The following 7 crystals of the NiAs type are shown with density of states near the Fermi level and lattice parameter c. The calculations used revPBE and were run in GPAW 26.7.0.

| crystal | DOS within 0.2 eV of the Fermi level (states/eV per atom) | c (Å) |
|---|---|---|
| PtSn | 0.40 | 5.535 |
| ZrTe | 0.40 | 7.945 |
| SiC | 0.12 | 4.783 |
| ZrSe | 0.38 | 7.475 |
| ZrS | 0.42 | 7.092 |
| YTe | 0.76 | 7.726 |
| HfN | 0.27 | 5.479 |

Of these crystals, YTe has the highest density of states near the Fermi level, at 0.76 states/eV per atom. SiC has the lowest density of states near the Fermi level, at 0.12 states/eV per atom. Where the density of states near the Fermi level is higher, the lattice parameter c is mostly larger as well.

This does not hold for PtSn and ZrSe. PtSn has the higher density of states near the Fermi level of the two, 0.40 states/eV per atom against 0.38 states/eV per atom. Its lattice parameter c of 5.535 Å is smaller than the 7.475 Å of ZrSe. The density of states near the Fermi level shows no steady trend along ZrS 0.42 states/eV per atom, ZrSe 0.38 states/eV per atom, ZrTe 0.40 states/eV per atom, where one element moves down its group.